### Table of density and volume per atom for crystals that contain sulfur

Density and volume per atom, calculated with PBE in VASP 6.6.1, for 10 crystals that contain sulfur. Values are below. Mean atomic mass is not a calculated result. It follows from the formula.

```
crystal,structure,density (g/cm³),mean atomic mass (u),volume per atom (Å³)
Be2S,Fmmm,2.050,16.7,13.5
SiS5,F-43m,1.870,31.4,27.9
MgCdS4,I4/mmm,3.147,44.2,23.3
Mg3Cd2S5,I4/mmm,3.973,45.8,19.1
SnS3,P4/mmm,4.755,53.7,18.8
Zn2SeS,P4/mmm,5.220,60.4,19.2
MoS,WC type,7.280,64.0,14.6
ZnCd2S3,P6_3mc,4.437,64.4,24.1
Zr2S,antifluorite,5.985,71.5,19.8
Bi3S2,R-3m,7.456,138.2,30.8
```

Where the density is higher, the mean atomic mass is mostly higher as well. Not all pairs follow. For Zn2SeS, density is 5.220 g/cm³ and mean atomic mass is 60.4 u. For ZnCd2S3, density is 4.437 g/cm³ and mean atomic mass is 64.4 u. So the higher density comes with the lower mean atomic mass here. ZnCd2S3 is the less dense one. Its atoms are heavier than those of Zn2SeS. But its volume per atom is 24.1 Å³, against 19.2 Å³. Since density is mass over volume per atom, the extra room decides it. Largest value of density is for Bi3S2 (7.456 g/cm³). Smallest is for SiS5 (1.870 g/cm³).